**Computed mean nearest-neighbour distance, shear modulus and formation energy for crystals of space group Imm2 that contain rhodium**

Using UPET, PET-OMat-S calculations were carried out for 8 crystals of space group Imm2 that contain rhodium. The table holds their calculated mean nearest-neighbour distance, shear modulus and formation energy.

| crystal | mean nearest-neighbour distance (Å) | shear modulus (GPa) | formation energy (eV/atom) |
|---|---|---|---|
| LaSmNi2Rh2 | 2.75 | 39 | -0.5369 |
| LaSmCu2Rh2 | 2.72 | 32 | -0.4947 |
| LaYRh2As2 | 2.66 | 22 | -1.0857 |
| RhRu3 | 2.65 | 158 | 0.0143 |
| V2CrRh5 | 2.62 | 100 | -0.2969 |
| CoRhRu | 2.58 | 140 | 0.0989 |
| NiCuRh | 2.57 | 69 | 0.0761 |
| Al6Co2NiPtRh2 | 2.51 | 45 | -0.7977 |

The highest formation energy in the table belonged to CoRhRu (0.0989 eV/atom), the lowest to LaYRh2As2 (-1.0857 eV/atom). A higher shear modulus tended to go with a higher formation energy. Al6Co2NiPtRh2 and LaSmCu2Rh2 went against this tendency. Al6Co2NiPtRh2 had the higher shear modulus (45 GPa against 32 GPa), yet its formation energy (-0.7977 eV/atom) was lower than that of LaSmCu2Rh2 (-0.4947 eV/atom). For the 3 entries that contain lanthanum, the mean formation energy came to -0.7058 eV/atom. For the others it came to -0.1811 eV/atom.